**Crystals of two elements and their calculated exciton binding energy and energy of the first bright exciton**

The following table holds calculated values. It gives the exciton binding energy and energy of the first bright exciton for 10 crystals of two elements. The calculations used HSE06+BSE in VASP 6.6.1. The structures used here were not relaxed with the same method. Their relaxation had been done with r2SCAN+rVV10. The mean atomic mass is fixed by the composition. It was not calculated.

```
crystal           mean atomic mass (u)  binding energy of the lowest direct exciton (eV)  first bright exciton (eV)
Se2C (rutile)                       57                                             1.743                       2.63
Ge2O3 (R-3)                         39                                             0.593                       3.93
MoO3 (Pnma)                         36                                             1.108                       2.98
AlS (R-3m)                          30                                             0.444                       2.85
CS2 (rutile)                        25                                             2.204                       3.10
CS2 (Pa-3)                          25                                             2.523                       3.50
BS (R-3m)                           21                                             0.328                       3.80
BN (Fmm2)                           12                                             0.753                       5.07
BN (wurtzite)                       12                                             0.557                       9.39
BN (zinc blende)                    12                                             0.338                       9.98
```

Crystals with a higher energy of the first bright exciton mostly have a lower mean atomic mass. Compare Ge2O3 with CS2 (rutile). The energy of the first bright exciton is higher for Ge2O3 (3.93 eV against 3.10 eV). The mean atomic mass is higher for Ge2O3 (39 u against 25 u). This runs against the tendency. Consider the 3 crystals that contain nitrogen. Their energy of the first bright exciton has a mean of 8.15 eV. The other crystals have a mean energy of the first bright exciton of 3.26 eV. The highest energy of the first bright exciton belongs to BN (zinc blende). The lowest energy of the first bright exciton belongs to Se2C.